**Work function, surface energy and mean nearest-neighbour distance for a set of films that contain vanadium**

The table lists the work function, surface energy and mean nearest-neighbour distance of 10 films that contain vanadium, calculated with r2SCAN in VASP.

```
crystal        crystal structure    film  work function (eV)  surface energy (J/m²)  mean nearest-neighbour distance (Å)
VO2(100)                P4_2/mnm  11.3 Å               5.980                  0.732                               1.8487
VC(001)                rock salt   4.1 Å               3.908                  1.524                               1.9929
Ti2VMoN2(100)               Imm2   8.0 Å               3.537                  1.997                               1.9791
V2SiC(11-20)                R-3m   4.3 Å               3.933                  2.292                               2.0618
VWSi4(010)                  Cmmm   7.8 Å               4.405                  2.411                               2.4906
NbVCO(11-20)                 R3m   4.6 Å               3.575                  2.575                               2.0023
ZrVC2(11-20)                R-3m   6.2 Å               3.328                  2.800                               1.9974
TaVRu2(110)               P4/mmm  10.3 Å               4.699                  2.819                               2.5692
V2RuMo(110)              Heusler   6.4 Å               4.774                  3.066                               2.5505
V3B2(100)                 P4/mbm   5.7 Å               4.069                  4.138                               2.0220
```

No crystal in the table exceeds the surface energy of V3B2(100) (4.138 J/m²), and none falls below that of VO2(100) (0.732 J/m²). Mean nearest-neighbour distance and surface energy are positively correlated in this set: crystals whose mean nearest-neighbour distance is larger mostly have a higher surface energy.

The trend does not hold for V2SiC(11-20) and ZrVC2(11-20). Although the mean nearest-neighbour distance of V2SiC(11-20), 2.0618 Å, is larger than that of ZrVC2(11-20), 1.9974 Å, the surface energy of V2SiC(11-20) (2.292 J/m²) is lower than that of ZrVC2(11-20) (2.800 J/m²). The tendency is also not followed by VWSi4(010) relative to V3B2(100). The mean nearest-neighbour distance is larger for VWSi4(010) (2.4906 Å) than for V3B2(100) (2.0220 Å), whereas the surface energy is lower for VWSi4(010) (2.411 J/m²) than for V3B2(100) (4.138 J/m²). A similar mean nearest-neighbour distance does not imply a similar surface energy: NbVCO(11-20) and V3B2(100) agree closely in mean nearest-neighbour distance (2.0023 Å and 2.0220 Å), yet their surface energies are 2.575 J/m² and 4.138 J/m².